**A survey of crystals that contain nitrogen: computed minimum direct gaps**

The following table reports calculated values of the minimum direct gaps for 19 crystals that contain nitrogen, obtained at the WC level in FLEUR. The crystal structures used here had previously been relaxed with PBEsol. The mean atomic mass requires no calculation, since it is fixed by the formula of each crystal.

```
crystal            minimum direct gap (eV)  mean atomic mass (u)
B2PN (P-4m2)                          0.33                 16.65
Si3N4 (Fd-3m)                         3.34                 20.04
AlN (rock salt)                       5.68                 20.49
Al5InN6 (P3m1)                        1.46                 27.81
MgGeN2 (R3m)                          0.22                 31.24
YSc2AlN4 (Cm)                         1.26                 32.73
Al2Ga2PN3 (Pm)                        0.28                 33.30
ZrZnAl2N4 (Pm)                        2.47                 33.32
Sc3Ga2N5 (I4/mmm)                     0.16                 34.43
Sc5InN6 (C2/m)                        1.49                 35.30
Ga3AlN4 (Amm2)                        2.18                 36.52
YSc6InN8 (C2/m)                       0.34                 36.59
Sc3InN4 (Pm-3m)                       0.66                 38.21
YAl2InN4 (C2/m)                       2.00                 39.21
GaN (rock salt)                       2.76                 41.87
ScInN2 (P-4m2)                        1.93                 46.95
Y2ScInN4 (R-3m)                       1.44                 49.20
AlIn5N6 (Cm)                          0.15                 57.09
Ca3BiN (Pm-3m)                        0.33                 68.64
```

The largest minimum direct gap in the set belongs to AlN (5.68 eV), and the smallest to AlIn5N6 (0.15 eV). Across the table, the minimum direct gap and the mean atomic mass appear largely unrelated. A similar minimum direct gap does not guarantee a similar mean atomic mass: Al5InN6 and Y2ScInN4, with 1.46 eV and 1.44 eV, have mean atomic masses of 27.81 u and 49.20 u.